The values below were calculated, not measured. They cover density and volume per atom for 15 crystals of space group P-4m2 and were obtained with PBEsol in SIESTA. The mean atomic mass needed no calculation beyond the formula.

| crystal | density (g/cm³) | mean atomic mass (u) | volume per atom (Å³) |
|---|---|---|---|
| VSi5C6 | 3.4 | 21.95 | 10.67 |
| Zr2HfNbO8 | 7.4 | 48.49 | 10.88 |
| Zn3Ni3Au2 | 12.3 | 95.77 | 12.92 |
| MgCdO2 | 5.0 | 42.18 | 14.05 |
| Ca3Hf3Sn2C2 | 7.5 | 91.71 | 20.19 |
| SiSn2C | 5.3 | 69.38 | 21.56 |
| GeSn2C | 6.0 | 80.52 | 22.21 |
| LiGaSe2 | 4.2 | 58.65 | 23.11 |
| ZnCdSeS | 5.0 | 72.21 | 23.82 |
| SiPb2C | 7.7 | 113.62 | 24.46 |
| La2CuAgSb4 | 7.7 | 117.03 | 25.09 |
| La2CuHgSb4 | 8.3 | 128.62 | 25.62 |
| SiSn3 | 5.1 | 96.05 | 31.18 |
| Hg2TeSe | 7.8 | 151.94 | 32.54 |
| MnCdTe2 | 5.4 | 105.64 | 32.63 |

In most pairs of crystals, the one with the larger volume per atom also had the higher mean atomic mass. Against this tendency, LiGaSe2 had a larger volume per atom than Zn3Ni3Au2 (23.11 Å³ and 12.92 Å³) but a lower mean atomic mass (58.65 u and 95.77 u). In volume per atom, the table spanned 10.67 Å³ (VSi5C6) to 32.63 Å³ (MnCdTe2).